Here we report calculated minimum direct gap, c-axis lattice thermal conductivity at 300 K and lattice parameter a for 6 crystals of space group I-4. All values come from r2SCAN calculations run in VASP.

```
crystal,minimum direct gap (eV),c-axis lattice thermal conductivity at 300 K (W/(m K)),a (Å)
Si9Sn,1.432,37.70,8.762
Si9Ge,1.496,56.55,8.633
Si9C,1.354,90.82,8.221
InAsS4,2.680,3.44,5.826
AlAsS4,2.247,7.70,5.694
GaAsS4,2.469,6.99,5.653
```

The c-axis lattice thermal conductivity at 300 K is highest for Si9C (90.82 W/(m K)) and lowest for InAsS4 (3.44 W/(m K)). Crystals with a higher c-axis lattice thermal conductivity at 300 K mostly show a smaller minimum direct gap, although not every pair need follow this. The trend does not hold for Si9Ge and Si9Sn. Although the c-axis lattice thermal conductivity at 300 K of Si9Ge is higher (56.55 W/(m K) versus 37.70 W/(m K)), its minimum direct gap (1.496 eV) is larger than that of Si9Sn (1.432 eV). In the series AlAsS4 7.70 W/(m K), GaAsS4 6.99 W/(m K), InAsS4 3.44 W/(m K), where only one element changes down its group, the c-axis lattice thermal conductivity at 300 K decreases step by step.